Band gaps across crystals of three elements

Here are 11 crystals of three elements with their band gaps. The values come from B1WC calculations run in VASP 6.6.1. Structures: relaxed earlier with HSE06, then used as they were. Mean atomic mass is listed for reference. It follows from the formula.

```
crystal             mean atomic mass (u)  band gap (eV)
Li3VTe4 (P-43m)                     72.8           1.92
Si6GeC5 (P31m)                      25.1           2.36
Cd2SnO4 (Pbam)                      58.2           1.86
SrCa2Te3 (C2/m)                     91.8           2.43
TiSiO4 (P2_1)                       23.3           5.25
VInO4 (I4_1/a)                      38.3           3.03
VAg3Te4 (P-43m)                    110.6           1.45
GaCuTe2 (I-42d)                     97.1           1.24
AgGaS2 (I-42d)                      60.4           2.10
ZrSiSe4 (I4_1/amd)                  72.5           1.67
MgSiP2 (I-42d)                      28.6           2.05
```

Crystals with a larger band gap mostly have a lower mean atomic mass, though not in every case. SrCa2Te3 and Cd2SnO4 go against this. SrCa2Te3 has the larger band gap of the two (2.43 eV against 1.86 eV), yet its mean atomic mass is higher: 91.8 u against 58.2 u.